## Crystals of space group Cmcm that contain silver: calculated density, band gap and mean nearest-neighbour distance

Here we look at 8 crystals of space group Cmcm that contain silver. Their density, band gap and mean nearest-neighbour distance, as listed below, are results of calculations with PBE, performed in VASP.

```
crystal     density (g/cm³)  band gap (eV)  mean nearest-neighbour distance (Å)
K2AgSb                3.618          1.178                                 3.16
Na2AgSb               4.261          0.628                                 2.96
Li2AgSb               4.882          0.205                                 2.79
Ag2SiO3               5.254          1.024                                 1.82
BaAgO2                6.175          0.000                                 2.22
NiAgAu2Sn2           11.162          0.000                                 2.75
Hf2Ag                12.585          0.000                                 3.01
AgAu2                15.536          0.000                                 2.92
```

If we separate the 3 crystals that contain antimony from the rest, we find an average band gap of 0.670 eV for this group and 0.205 eV for the remaining crystals. In most cases, a crystal whose band gap is larger has a density that is lower. Not every crystal fits this picture. For Ag2SiO3 the band gap is 1.024 eV, which is larger than the 0.628 eV of Na2AgSb, but for Na2AgSb the density is 4.261 g/cm³, and that of Ag2SiO3, 5.254 g/cm³, is higher.

It is worth knowing that PBE usually gives band gaps smaller than those found in measurements.